Calculated bulk modulus, Debye temperature, Poisson's ratio and density of crystals that contain zinc

Consider 7 crystals that contain zinc. For each of them, bulk modulus, Debye temperature, Poisson's ratio and density were calculated with rev-vdW-DF2, using VASP, and the results are collected in the table.

| crystal | structure | bulk modulus (GPa) | elastic Debye temperature (K) | Poisson's ratio | density (g/cm³) |
|---|---|---|---|---|---|
| ZnO | rock salt | 174.5 | 486.61 | 0.33 | 6.8 |
| Zn3Mo | Cu3Au type | 143.2 | 413.27 | 0.27 | 8.5 |
| ZnO | zinc blende | 136.6 | 386.00 | 0.37 | 5.6 |
| ZnO | P4_2/mnm | 125.1 | 354.77 | 0.38 | 5.3 |
| TiZn3 | Cu3Au type | 104.1 | 347.01 | 0.31 | 6.9 |
| ZnS | P6_222 | 80.0 | 376.37 | 0.29 | 4.5 |
| YZn | CsCl type | 63.7 | 284.70 | 0.28 | 5.7 |

Debye temperature and bulk modulus tend to move together here, a higher Debye temperature mostly coming with a higher bulk modulus. Compare ZnS with ZnO (P4_2/mnm). With 376.37 K against 354.77 K, ZnS has the higher Debye temperature, and still its bulk modulus is lower: 80.0 GPa against 125.1 GPa. The 3 crystals that contain oxygen have a mean bulk modulus of 145.4 GPa. The others average 97.8 GPa.